**Crystals of space group Pmm2: longitudinal speed of sound, Debye temperature and maximum zone-centre phonon frequency without LO shift**

We report calculated longitudinal speed of sound, Debye temperature and maximum zone-centre phonon frequency without LO shift for 16 crystals of space group Pmm2. Calculations used PBEsol in the unnamed plane-wave code.

\begin{tabular}{lrrr}
\hline
crystal & longitudinal speed of sound (km/s) & elastic Debye temperature (K) & max. phonon at Γ, no LO shift (cm⁻¹) \\
\hline
CuIrMo2 & 5.782 & 414.11 & 253.70 \\
ZnHgSeS & 3.712 & 208.50 & 270.13 \\
AlGaPN & 7.288 & 544.87 & 573.22 \\
Ta2SiGe & 4.675 & 286.01 & 374.04 \\
Ga2In2Sb3As & 3.859 & 228.09 & 220.76 \\
CdHgSeS & 3.398 & 170.59 & 251.28 \\
ZnCuAgPt & 4.093 & 238.96 & 203.43 \\
TaWCN & 6.946 & 631.62 & 686.22 \\
WMoSiC & 6.311 & 472.25 & 569.67 \\
YZrHf2 & 4.016 & 265.76 & 175.05 \\
VWSiC & 6.339 & 476.31 & 701.39 \\
Nb3MoN4 & 8.403 & 727.01 & 655.03 \\
Al2CuAg & 5.144 & 344.77 & 331.70 \\
AlCuRh2 & 5.967 & 438.60 & 333.14 \\
CuIrW2 & 5.071 & 354.80 & 229.65 \\
VWC2 & 7.455 & 664.04 & 651.18 \\
\hline
\end{tabular}

The maximum zone-centre phonon frequency without LO shift of VWSiC, 701.39 cm⁻¹, is the maximum of the set. The minimum, 175.05 cm⁻¹, belongs to YZrHf2. The data show a general trend of maximum zone-centre phonon frequency without LO shift rising with longitudinal speed of sound.

CuIrMo2 deviates from this trend: its longitudinal speed of sound (5.782 km/s) exceeds that of Ta2SiGe (4.675 km/s), yet its maximum zone-centre phonon frequency without LO shift (253.70 cm⁻¹) is lower than that of Ta2SiGe (374.04 cm⁻¹). ZnCuAgPt and ZnHgSeS also depart from the trend. ZnCuAgPt has the higher longitudinal speed of sound (4.093 km/s against 3.712 km/s), but its maximum zone-centre phonon frequency without LO shift is lower than that of ZnHgSeS (203.43 cm⁻¹ against 270.13 cm⁻¹). For the subset of 4 crystals that contain carbon, the mean maximum zone-centre phonon frequency without LO shift is 652.12 cm⁻¹. For the remaining crystals it is 322.59 cm⁻¹.